**Computed mean nearest-neighbour distance and formation energy for a set of crystals of space group C2 that contain oxygen**

We calculate the mean nearest-neighbour distance and formation energy of 13 crystals of space group C2 that contain oxygen with MACE-MPA-0, using MACE, and collect the results in the table below. Unlike the other columns, the mean atomic mass comes from the chemical formula, not from a calculation.

```
crystal     mean nearest-neighbour distance (Å)  mean atomic mass (u)  formation energy (eV/atom)
Sn3Se2O4                                  2.094                  64.2                     −1.0115
HfSn3O8                                   1.955                  55.2                     −1.9659
GeSnO4                                    1.806                  42.6                     −1.6289
TiGeO4                                    1.773                  30.7                     −2.4806
YScSi2O7                                  1.741                  27.5                     −3.3653
TiCdSi2O7                                 1.719                  29.9                     −2.7039
MgSi2SnO7                                 1.716                  28.3                     −2.6429
SiGe3O8                                   1.708                  31.2                     −2.0850
Si2GeSnO8                                 1.674                  31.3                     −2.2970
ZrSi3O8                                   1.658                  25.3                     −2.9994
Si4GeSnO12                                1.657                  27.5                     −2.5193
HfSi3O8                                   1.656                  32.6                     −3.0751
TiSi3O8                                   1.645                  21.7                     −3.0064
```

You can see a tendency for the formation energy to be higher where the mean atomic mass is higher. HfSi3O8 and Si4GeSnO12 go against the tendency. The mean atomic mass of HfSi3O8 is higher (32.6 u, compared with 27.5 u), and still its formation energy is lower: −3.0751 eV/atom compared with −2.5193 eV/atom. Sn3Se2O4 has the highest formation energy in the table, −1.0115 eV/atom, and YScSi2O7 has the lowest, −3.3653 eV/atom.